Table of maximum atomic spin moment and work function for films with (100) faces

The table below lists the maximum atomic spin moment and work function of 12 films with (100) faces, as I calculated them with AM05 in SIESTA. The crystal structures come from an earlier relaxation with PBEsol.

\begin{tabular}{lrrrr}
\hline
crystal & crystal structure & film & max. spin moment of an atom (μB) & work function (eV) \\
\hline
Ba2Mn2Se2OF2(100) & I4/mmm & 6.4 Å & 4.30 & 2.27 \\
LaMnSi(100) & P4/nmm & 10.0 Å & 2.00 & 2.43 \\
LaFeGe3(100) & I4mm & 6.5 Å & 2.17 & 3.72 \\
RbMnTe2(100) & I-4m2 & 8.6 Å & 4.21 & 3.73 \\
Fe4Ni(100) & C2/m & 5.7 Å & 2.95 & 3.80 \\
Nb2MnCrP2(100) & Pmn2\_1 & 7.0 Å & 3.00 & 3.80 \\
Fe3Ni2(100) & C2/m & 11.3 Å & 2.61 & 4.28 \\
CoCu(100) & C2/m & 16.2 Å & 1.60 & 4.76 \\
FeP(100) & Pnma & 10.2 Å & 1.14 & 4.76 \\
Ta2FeO6(100) & P4\_2/mnm & 7.2 Å & 3.59 & 4.89 \\
CoRh(100) & – & 8 Å, Co at the surface & 1.86 & 4.94 \\
NbMnO4(100) & I-4m2 & 7.8 Å & 3.66 & 5.21 \\
\hline
\end{tabular}

I see no clear relation between the work function and the maximum atomic spin moment in this table. Separating out the 3 crystals that contain oxygen gives a mean maximum atomic spin moment of 3.85 μB for them and 2.39 μB for the rest.